## Density of states near the Fermi level and work function across sheets that contain selenium

This section reports the density of states near the Fermi level and work function of 9 sheets that contain selenium. The values were computed at the PBEsol level using GPAW. Each crystal structure had first been relaxed using PBE+D3(BJ).

```
crystal              form  DOS within 0.2 eV of the Fermi level (states/eV per atom)  work function (eV)
ZrHf2Te3Se3  single layer                                                      0.201               4.908
ZrSnSe4      single layer                                                      0.212               5.780
TiSnSe4      single layer                                                      0.215               5.755
HfTeSe           5 layers                                                      0.225               4.949
TiSe2            2 layers                                                      0.284               5.414
HfVSe4       single layer                                                      0.472               5.363
TaWSe4           2 layers                                                      0.546               5.405
TaNbSe2S2    single layer                                                      0.712               5.767
NbSe2            4 layers                                                      0.875               5.597
```

No clear trend connects the density of states near the Fermi level with the work function here. The density of states near the Fermi level ranges from 0.201 states/eV per atom for ZrHf2Te3Se3 to 0.875 states/eV per atom for NbSe2.